The table holds the lattice parameter a, minimum direct gap and Poisson's ratio of 7 crystals of space group Pmm2 that contain arsenic. All values are my own calculations with PBEsol, run in VASP.

```
crystal     a (Å)  minimum direct gap (eV)  Poisson's ratio
CaMgAsBr    4.628                     1.20            0.399
Al6Sb3AsP2  4.136                     0.77            0.272
Al8BiAs7    4.076                     0.55            0.270
Al8SbAs7    4.064                     0.92            0.270
Al2GaBAs4   3.818                     0.66            0.256
Al3BAsP3    3.697                     0.64            0.270
Al2In2As3P  4.124                     0.84            0.284
```

The Poisson's ratio ranges from 0.256 for Al2GaBAs4 to 0.399 for CaMgAsBr. I see the Poisson's ratio and the lattice parameter a rising together in most cases: a crystal with a higher Poisson's ratio usually has a larger lattice parameter a. An exception I find is Al3BAsP3, whose Poisson's ratio (0.270) is higher than that of Al2GaBAs4 (0.256) while its lattice parameter a (3.697 Å) is smaller than that of Al2GaBAs4 (3.818 Å).